## Table of minimum direct gap and effective hole mass for crystals that contain barium

Using GPAW with LDA, we calculated the minimum direct gap and effective hole mass of 6 crystals that contain barium. Here are the numbers. The crystal structures used here had been relaxed beforehand with PBE.

```
crystal      structure  minimum direct gap (eV)  hole mass (mₑ)
Ba2SrSn3O9       P-3m1                    0.626           0.989
BaZn4Pb7S12         Pm                    1.430           0.357
Ba2ZrTiO6        Fm-3m                    2.211           1.173
BaZrAl2O6          R32                    3.020           1.075
BaSrHf2O6        Fm-3m                    3.483           1.219
BaCaHf2O6         P4mm                    3.660           1.717
```

Of all the crystals listed, BaCaHf2O6 has the largest effective hole mass at 1.717 mₑ, while BaZn4Pb7S12 has the smallest at 0.357 mₑ. On the whole, the minimum direct gap goes up with the effective hole mass: where the effective hole mass is larger, the minimum direct gap is mostly larger too. One exception is Ba2SrSn3O9 compared with BaZn4Pb7S12: Ba2SrSn3O9 has the larger effective hole mass of the two (0.989 mₑ against 0.357 mₑ), yet its minimum direct gap is smaller (0.626 eV against 1.430 eV).